**Table of density of states near the Fermi level and Fermi velocity for crystals that contain indium**

The density of states near the Fermi level and Fermi velocity given here for 15 crystals that contain indium are results of PBEsol calculations run in Quantum ESPRESSO. The mean atomic mass follows from the chemical formula alone.

\begin{tabular}{lrrr}
\hline
crystal & DOS within 0.2 eV of the Fermi level (states/eV per atom) & mean atomic mass (u) & mean Fermi velocity (×10⁵ m/s) \\
\hline
InAgSe2 (P3m1) & 0.183 & 95.2 & 2.89 \\
In2AsN (P-4m2) & 0.160 & 79.6 & 2.95 \\
TiIn (P4/mmm) & 0.790 & 81.3 & 3.71 \\
In2BiP (R3m) & 0.163 & 117.4 & 3.86 \\
InNiAu2 (Pmmm) & 0.581 & 141.9 & 5.01 \\
TaInO2 (R-3m) & 0.436 & 81.9 & 6.12 \\
InPd (R-3m) & 0.364 & 110.6 & 8.66 \\
InBi (P4/mmm) & 0.530 & 161.9 & 9.80 \\
In2Bi (P-6m2) & 0.461 & 146.2 & 10.09 \\
GaInSbAs (C2/m) & 0.378 & 95.3 & 10.39 \\
Mg3In (Cu3Au type) & 0.399 & 46.9 & 10.40 \\
InAs (C2/m) & 0.518 & 94.9 & 10.62 \\
In2Ag (C2/m) & 0.380 & 112.5 & 11.08 \\
InSb (R-3m) & 0.560 & 118.3 & 12.04 \\
InCu2Ag (F-43m) & 0.268 & 87.4 & 12.80 \\
\hline
\end{tabular}

The values of Fermi velocity span from 12.80 ×10⁵ m/s for InCu2Ag down to 2.89 ×10⁵ m/s for InAgSe2. Sorting by the Fermi velocity gives no clear order in the density of states near the Fermi level.